Maximum atomic spin moment and gap between filled and empty levels of point defects in crystals that contain oxygen from calculation

For 10 point defects in crystals that contain oxygen, the maximum atomic spin moment and gap between filled and empty levels given below were calculated with vdW-DF-cx using SIESTA. The geometries come from an earlier relaxation with HSE06.

| crystal | crystal structure | defect | max. spin moment of an atom (μB) | gap between filled and empty levels (eV) |
|---|---|---|---|---|
| TiO2 | I4_1/amd | Y-doped, cell of 54 atoms | 0.18 | 0.05 |
| Li2O | Pnma | As-doped, cell of 48 atoms | 0.51 | 0.37 |
| Ti3Pb2O8 | C2/m | Sb-doped, cell of 26 atoms | 0.51 | 0.05 |
| YGaO3 | Pnma | P-doped, cell of 40 atoms | 0.53 | 0.74 |
| LuVO4 | I4_1/amd | 12.5% P | 0.67 | 0.30 |
| GeO2 | P4_12_12 | P-doped, cell of 24 atoms | 0.77 | 1.11 |
| Si3Bi2O9 | P6_3/m | Ti-doped, cell of 28 atoms | 0.89 | 0.53 |
| HfO2 | P4_2/nmc | 6.25% V | 0.91 | 0.15 |
| CaV2O5 | Pmmn | N-doped, cell of 32 atoms | 0.95 | 0.11 |
| ZrO2 | P4_2/nmc | Ru-doped, cell of 48 atoms | 1.36 | 0.19 |

No clear link between maximum atomic spin moment and gap between filled and empty levels can be seen in these values.